Films that contain niobium: mean nearest-neighbour distance and work function

The table below lists mean nearest-neighbour distance and work function for 8 films that contain niobium. All values were calculated with PBEsol in VASP 6.6.1.

| crystal | crystal structure | film | mean nearest-neighbour distance (Å) | work function (eV) |
|---|---|---|---|---|
| Hf2NbN3(001) | Cmcm | 6.7 Å | 2.147 | 2.46 |
| TiNb3CN3(11-20) | R3m | 6.2 Å | 2.034 | 3.66 |
| NbVN2(11-20) | P3m1 | 9.2 Å | 1.885 | 3.88 |
| TaNbCN(11-20) | R3m | 9.4 Å | 2.101 | 3.96 |
| NbW2MoSi8(010) | Cmmm | 4.0 Å | 2.486 | 4.47 |
| NbAlNi2(110) | Heusler | 4.2 Å | 2.412 | 4.56 |
| TaNbRu2(110) | P4/mmm | 6.4 Å | 2.641 | 4.63 |
| TaNb3As2P2(010) | Cm | 6.8 Å | 2.471 | 4.72 |

TaNb3As2P2(010) comes out with the largest work function, 4.72 eV. At the other end is Hf2NbN3(001), with 2.46 eV. Crystals with a larger work function mostly have a larger mean nearest-neighbour distance as well. It is a tendency, not a strict rule. NbVN2(11-20) and Hf2NbN3(001) go against this. NbVN2(11-20) has the larger work function, 3.88 eV against 2.46 eV. Yet its mean nearest-neighbour distance is smaller, 1.885 Å against 2.147 Å. Averaged over the 4 crystals that contain nitrogen, the work function is 3.49 eV. For the rest it is 4.59 eV.